Crystals that contain zinc compared by formation energy, shear modulus, density and bulk modulus

Here are 14 crystals that contain zinc, each with its formation energy, shear modulus, density and bulk modulus as calculated by PET-OMAD-S. The calculations were run in UPET.

| crystal | structure | formation energy (eV/atom) | shear modulus (GPa) | density (g/cm³) | bulk modulus (GPa) |
|---|---|---|---|---|---|
| Zn2Cd3Hg5Te10 | P1 | -0.26 | 13.91 | 6.897 | 41.7 |
| Mg2Zn2Te3Se | Pm | -0.64 | 16.51 | 4.597 | 42.0 |
| MgZnSe2 | P3m1 | -0.92 | 17.71 | 4.240 | 53.2 |
| Zn3HgTe4 | P3m1 | -0.32 | 18.46 | 6.359 | 45.7 |
| ZrZnCu2S4 | I-42m | -0.81 | 18.68 | 4.434 | 82.2 |
| Zn2Cd2TeSe3 | R3m | -0.54 | 18.81 | 5.616 | 52.4 |
| Zn3HgTeSe2S | Pm | -0.47 | 21.59 | 6.072 | 56.5 |
| Mg2Zn2CdS5 | I-4m2 | -1.01 | 22.05 | 3.480 | 64.2 |
| BaZnPdAs2 | C2/m | -0.69 | 23.10 | 7.069 | 58.1 |
| Zn3Au | Cu3Au type | -0.16 | 23.18 | 11.238 | 121.4 |
| MgZn2S3 | P3m1 | -1.01 | 25.90 | 3.429 | 67.8 |
| ZnSiP2 | I-42d | -0.32 | 52.83 | 3.447 | 89.7 |
| Hf4ZnGa6Ag | C2/m | -0.39 | 71.04 | 10.936 | 119.6 |
| ZnRu2Si | P4/mmm | -0.39 | 95.43 | 9.667 | 211.6 |

The shear modulus and the bulk modulus are broadly linked, in that crystals with a higher shear modulus mostly show a higher bulk modulus. The tendency does not hold everywhere. Compared with ZrZnCu2S4, BaZnPdAs2 has a higher shear modulus (23.10 GPa against 18.68 GPa) but a lower bulk modulus (58.1 GPa against 82.2 GPa). Of all the crystals in the table, ZnRu2Si has the highest shear modulus, at 95.43 GPa, and Zn2Cd3Hg5Te10 has the lowest, at 13.91 GPa.